### Calculated work function, mean nearest-neighbour distance and density of states near the Fermi level of films with (010) faces

This table holds 10 films with (010) faces. For each one it gives the work function, mean nearest-neighbour distance and density of states near the Fermi level, as calculated with PBEsol in VASP.

| crystal | crystal structure | film | work function (eV) | mean nearest-neighbour distance (Å) | DOS within 0.2 eV of the Fermi level (states/eV per atom) |
|---|---|---|---|---|---|
| TiIrSi(010) | Pnma | 7.7 Å | 4.731 | 2.3973 | 0.78 |
| VWSi4(010) | Cmmm | 15.6 Å | 4.371 | 2.5278 | 0.54 |
| InAgBi(010) | Imm2 | 4.2 Å | 4.389 | 2.9375 | 0.76 |
| ZrTiSi4(010) | Amm2 | 7.2 Å | 4.398 | 2.4906 | 0.65 |
| TiMo(010) | Cmmm | 6.9 Å | 4.783 | 2.6408 | 1.18 |
| Ni3Pt2Si5(010) | – | 8 Å, Pt at the surface | 5.054 | 2.3188 | 0.22 |
| HfTi3N2(010) | Amm2 | 7.0 Å | 3.635 | 2.0516 | 0.84 |
| TiNi(010) | – | 10 Å, Ni at the surface | 4.349 | 2.4342 | 1.01 |
| CoNiSi2(010) | Pmc2_1 | 11.5 Å | 4.247 | 2.2350 | 0.50 |
| CoReP(010) | Pnma | 3.8 Å | 4.500 | 2.2131 | 1.23 |

In this table, the mean nearest-neighbour distance and the density of states near the Fermi level show no clear relation. Split the table in two. The 5 crystals that contain silicon have a mean density of states near the Fermi level of 0.54 states/eV per atom. The remaining ones average 1.00 states/eV per atom.